Here are 16 films that contain aluminium, each with its density of states near the Fermi level and work function as calculated with RPBE in GPAW 26.7.0. Relaxation of the structures was done separately, with PBEsol.

| crystal | crystal structure | film | DOS within 0.2 eV of the Fermi level (states/eV per atom) | work function (eV) |
|---|---|---|---|---|
| Al2In3N5(110) | – | 8 Å, Al at the surface | 0.2 | 4.84 |
| AlFeCo2(110) | – | 8 Å, Fe at the surface | 0.8 | 4.80 |
| AlCo(110) | – | 8 Å, Al at the surface | 0.7 | 4.75 |
| GaAlP2(001) | Pmmn | 14.4 Å | 0.4 | 4.74 |
| AlCo2Ge(110) | – | 8 Å, Ge at the surface | 0.6 | 4.69 |
| Al2NiRu(110) | P4/mmm | 8.4 Å | 0.5 | 4.68 |
| Al2CoRu(110) | P4/mmm | 8.2 Å | 0.9 | 4.65 |
| AlB2(11-20) | P6/mmm | 12.0 Å | 0.2 | 4.61 |
| TiAlCo2(110) | – | 8 Å, Ti at the surface | 0.9 | 4.50 |
| AlNi(10-10) | R-3m | 6.2 Å | 0.6 | 4.22 |
| AlCo3Ag2(11-20) | – | 8 Å, Al at the surface | 0.7 | 4.15 |
| Al2Pt(111) | antifluorite | 10.2 Å | 0.4 | 4.09 |
| AlCuAg(11-20) | P3m1 | 7.0 Å | 0.3 | 4.03 |
| Al2Cu(001) | Immm | 16.6 Å | 0.3 | 4.03 |
| NaAlSi(100) | P4/nmm | 16.4 Å | 0.1 | 3.30 |
| AlCo3B2(010) | – | 11 Å, Al at the surface | 0.6 | 2.97 |

The work function does not follow the density of states near the Fermi level in any clear way. The work function is largest for Al2In3N5(110) (4.84 eV) and smallest for AlCo3B2(010) (2.97 eV).